Below are calculated values of the elastic constant C33, lattice parameter a and Poisson's ratio for 7 crystals of space group P-42m, obtained with PET-OMat-S+D3(BJ) in UPET.

```
crystal    C33 (GPa)   a (Å)  Poisson's ratio
Ga5CuS8           74  5.1655            0.232
AlGa2BN4         322  4.2606            0.234
Zn4TeSe2S         83  5.6985            0.308
Zn4Te2SeS         76  5.8188            0.309
Mg4Te2SeS         55  6.1011            0.367
Cd4TeSe2S         59  6.1562            0.375
Cd4Te2SeS         55  6.2671            0.375
```

On the whole, crystals with a higher elastic constant C33 tend to have a smaller lattice parameter a, although the trend is not without exceptions. Zn4TeSe2S and Ga5CuS8 run against this tendency. Although the elastic constant C33 of Zn4TeSe2S is higher, 83 GPa as against 74 GPa, its lattice parameter a (5.6985 Å) is larger than that of Ga5CuS8 (5.1655 Å).